# Calculated gap between filled and empty levels and maximum atomic spin moment for point defects in crystals that contain silicon

This table gathers calculated gap between filled and empty levels and maximum atomic spin moment for 7 point defects in crystals that contain silicon. The calculations were done in GPAW with PBE. We took the crystal structures as relaxed beforehand with PBEsol.

```
crystal,crystal structure,defect,gap between filled and empty levels (eV),max. spin moment of an atom (μB)
Si5GeN8,I-4,"N interstitial, cell of 29 atoms",0.2,0.184
SiO2,C2,"Ga-doped, cell of 24 atoms",0.0,0.111
Si2GeN4,P2_1/m,"C-doped, cell of 28 atoms",0.5,0.233
SiGeSn2O8,Cmm2,"Sn vacancy (site 1 of 2), cell of 23 atoms",0.0,0.392
HfSiC2,P3m1,"La-doped, cell of 48 atoms",0.3,0.204
FeSi,P2_13,"Si-on-Fe antisite, cell of 32 atoms",0.0,0.426
SiGe7,P-43m,"Ge vacancy (next to 4 Ge), cell of 31 atoms",0.0,0.000
```

The largest maximum atomic spin moment belongs to the Si-on-Fe antisite in FeSi (0.426 μB). The smallest maximum atomic spin moment belongs to the Ge vacancy in SiGe7 (0.000 μB). For these crystals, the gap between filled and empty levels and the maximum atomic spin moment seem to vary independently of each other.